The effective electron mass and lattice parameter a shown here for 7 crystals of space group P312 are calculated values. VASP was used, with r2SCAN as the method. The mean atomic mass is not a calculated result but follows from the formula.

| crystal | mean atomic mass (u) | electron mass (mₑ) | a (Å) |
|---|---|---|---|
| KMgNiIO6 | 34 | 0.70 | 5.18 |
| SrMoSnO6 | 44 | 0.85 | 5.34 |
| Hf3GeO8 | 61 | 0.68 | 6.04 |
| HfGeO4 | 53 | 0.69 | 5.99 |
| TiSnO4 | 38 | 1.62 | 5.85 |
| CaTiMoO6 | 31 | 2.49 | 5.12 |
| GeSn3O8 | 46 | 0.46 | 5.53 |

A tendency can be seen for the mean atomic mass to be higher in crystals whose lattice parameter a is larger. TiSnO4 and SrMoSnO6 go against this. Although the lattice parameter a of TiSnO4 (5.85 Å) is larger than that of SrMoSnO6 (5.34 Å), a lower mean atomic mass is obtained for TiSnO4: 38 u against 44 u. Of all crystals in the table, CaTiMoO6 has the smallest lattice parameter a (5.12 Å) and Hf3GeO8 the largest (6.04 Å).